The distance to the site's neighbours and density of states near the Fermi level shown below for 10 point defects in crystals that contain carbon were calculated with PBE, with every run done in CP2K.

```
crystal,crystal structure,defect,mean distance to neighbours (Å),DOS within 0.4 eV of the Fermi level (states/eV per atom)
Ge5C3,Cm,16.7% As,2.034,0.20
TaSiC2,P3m1,"5.56% N, +4.5% biaxial strain in the (0001) plane",2.081,0.40
Ge3C,P-4m2,4.17% Ga,2.147,0.11
Si2GeC,Pmn2_1,25% P,2.312,0.11
HfC,I4/mmm,"25% N, +1% biaxial strain in the (001) plane",2.320,0.17
Hf2SnC,P6_3/mmc,25% Zr,2.322,0.36
Hf6TaC7,C2/m,7.14% B,2.339,0.17
ZrNb2C3,P-3m1,16.7% O,2.408,0.34
Ge7C,P3m1,3.57% Bi,2.689,0.16
YHfC4,Pmmm,16.7% Ca,2.830,0.21
```

Ge5C3 with 16.7% As and YHfC4 with 16.7% Ca mark the lower and upper limits of the distance to the site's neighbours, with 2.034 Å and 2.830 Å respectively. Set against the distance to the site's neighbours, the density of states near the Fermi level of these crystals shows no evident trend.